Survey of elastic constant C11, volume per atom and bulk modulus across crystals that contain palladium

Listed below are 17 crystals that contain palladium together with their elastic constant C11, volume per atom and bulk modulus, each obtained from a PET-OMAD-S calculation in UPET 0.3.1.

```
crystal            C11 (GPa)  volume per atom (Å³)  bulk modulus (GPa)
ScPd (CsCl type)         146                  17.4              113.02
ZnPdW6 (P4/mmm)          329                  15.1              285.59
Al2AgPd (Heusler)        137                  14.9              127.56
NaPdPSe4 (I4/mcm)         22                  25.7               19.43
Pd2SnBi (P-6m2)          121                  20.9              104.00
NbPd3 (I4/mmm)           286                  15.0              208.59
ZnPd (P4/mmm)            235                  13.7              152.95
Y4GaPd4Bi (P4/m)         122                  21.2               87.24
PdO (P4_2/mmc)           212                  12.3              166.61
PdSe (rock salt)         245                  17.5              119.14
Pd5Mo (P-62m)            327                  14.5              223.65
AgPd2Bi (Heusler)        132                  17.6              124.04
Pd2PtBi3 (R-3c)          128                  22.2              102.14
LiPd2Bi (Heusler)        102                  16.8               98.44
KNaPdH4 (I-4m2)           30                  15.7               18.40
ZrPd2 (I4/mmm)           177                  16.7              153.05
AlPd (CsCl type)         191                  14.1              153.50
```

Crystals with a higher bulk modulus tend, on the whole, to have a higher elastic constant C11 as well. ZrPd2 and PdSe illustrate an exception: the bulk modulus of ZrPd2 (153.05 GPa) is higher than that of PdSe (119.14 GPa), but the elastic constant C11 of ZrPd2 (177 GPa) is lower than that of PdSe (245 GPa).